This entry collects the electron affinity, ionisation energy and minimum direct gap of 18 films that contain chlorine. All values come from PBE calculations run in VASP. The geometries are taken from an earlier relaxation carried out with PBEsol.

| crystal | crystal structure | film | electron affinity (eV) | ionisation energy (eV) | minimum direct gap (eV) |
|---|---|---|---|---|---|
| NaLiCl2(110) | P4/mmm | 13.4 Å | 1.325 | 6.70 | 5.375 |
| BaSrCl4(101) | P4/mmm | 16.3 Å | 1.892 | 7.11 | 5.226 |
| BaCl2(10-10) | P-62m | 20.8 Å | 2.195 | 6.83 | 4.635 |
| CaCl2(110) | fluorite | 9.4 Å | 1.669 | 6.30 | 4.632 |
| CsCl(110) | rock salt | 14.6 Å | 1.184 | 5.50 | 4.316 |
| Cs2HfCl6(111) | Fm-3m | 17.8 Å | 2.546 | 6.80 | 4.270 |
| RbGeCl3(100) | P2_1/m | 21.9 Å | 2.054 | 5.78 | 3.744 |
| BaHCl(100) | – | 9 Å, Ba at the surface | 1.225 | 4.81 | 3.600 |
| LiCuBrCl(11-20) | P3m1 | 3.9 Å | 2.571 | 5.08 | 2.513 |
| Mg3H2I2Cl2(100) | – | 7 Å, I at the surface | 3.143 | 5.63 | 2.492 |
| Cs2TiCl6(111) | Fm-3m | 11.8 Å | 4.268 | 6.61 | 2.355 |
| AgCl(10-10) | wurtzite | 10.9 Å | 4.822 | 6.39 | 1.567 |
| Li4PCl(11-20) | R-3m | 6.3 Å | 2.754 | 3.99 | 1.268 |
| Cd2PCl(11-20) | – | 9 Å, P at the surface | 4.356 | 5.31 | 0.952 |
| Cd2AsCl(11-20) | R3m | 8.8 Å | 4.273 | 5.17 | 0.898 |
| Cd4BiPCl2(11-20) | – | 9 Å, Bi at the surface | 3.979 | 4.70 | 0.718 |
| Sb2PClO(100) | P4/nmm | 7.8 Å | 4.184 | 4.73 | 0.659 |
| BaSrBiCl(110) | P4/mmm | 13.2 Å | 2.949 | 3.23 | 0.277 |

At 4.822 eV, the electron affinity of AgCl(10-10) is the largest listed, whereas that of CsCl(110), at 1.184 eV, is the smallest. The electron affinity and the minimum direct gap largely move against each other, and a smaller minimum direct gap is found mostly among the crystals whose electron affinity is larger. Not every pair follows it, however. For AgCl(10-10) the electron affinity is 4.822 eV and for BaSrBiCl(110) it is 2.949 eV, so AgCl(10-10) has the larger electron affinity, but its minimum direct gap of 1.567 eV is larger than the 0.277 eV found for BaSrBiCl(110). Taking only the 3 crystals that contain cadmium, the electron affinity averages 4.203 eV, whereas the others average 2.585 eV.